Films with (010) faces that contain arsenic: band gap and electron affinity

Using GPAW and HSE06@PBE, I worked out the band gap and electron affinity of 18 films with (010) faces that contain arsenic. The results are gathered in the table. The structures themselves come from an earlier relaxation with r2SCAN.

```
crystal            crystal structure    film  band gap (eV)  electron affinity (eV)
AlIn2As2P(010)                  Imm2  18.7 Å            1.5                     3.8
Al5SbAs3P(010)                    Cm   4.1 Å            2.6                     3.4
Ga2InAsP2(010)                    Cm   8.0 Å            1.9                     3.7
GaIn2AsP2(010)                  Imm2   6.1 Å            1.1                     4.2
Ga2InAs3(010)                 Cmc2_1   3.5 Å            2.3                     3.3
Al4GaSb4As(010)                   Cm   6.5 Å            0.7                     4.6
Al3Ga3Sb2As4(010)                 Cm  18.8 Å            1.2                     3.8
AlGa2Sb2As(010)                 Imm2   8.6 Å            1.3                     3.7
IrAs2(010)                    P2_1/c   6.1 Å            0.8                     4.4
AlGa3As3P(010)                    Cm   6.0 Å            0.9                     4.7
In4AsP3(010)                      Cm   6.3 Å            1.8                     4.0
Al4SbAs3(010)                     Cm   8.2 Å            1.7                     3.9
Ga6As5P(010)                      Cm  11.9 Å            1.6                     3.7
AlGa2As3(010)                 Cmc2_1   3.5 Å            2.8                     3.0
Ga3InAs2P2(010)                   Cm  10.0 Å            1.5                     4.0
AlIn2As3(010)                   Imm2  12.6 Å            1.5                     3.8
GaAlAs2(010)                      Cm   8.0 Å            2.3                     3.5
Al4AsP3(010)                      Cm   5.9 Å            1.1                     4.9
```

If I sort the table by band gap, AlGa2As3(010) comes out on top at 2.8 eV and Al4GaSb4As(010) at the bottom at 0.7 eV. I see a general tendency for the electron affinity to be smaller when the band gap is larger. It is a tendency, not a law. In4AsP3(010) and AlGa2Sb2As(010) break the pattern. With 1.8 eV, In4AsP3(010) has the larger band gap (against 1.3 eV for AlGa2Sb2As(010)), while its electron affinity of 4.0 eV is larger than the 3.7 eV of AlGa2Sb2As(010).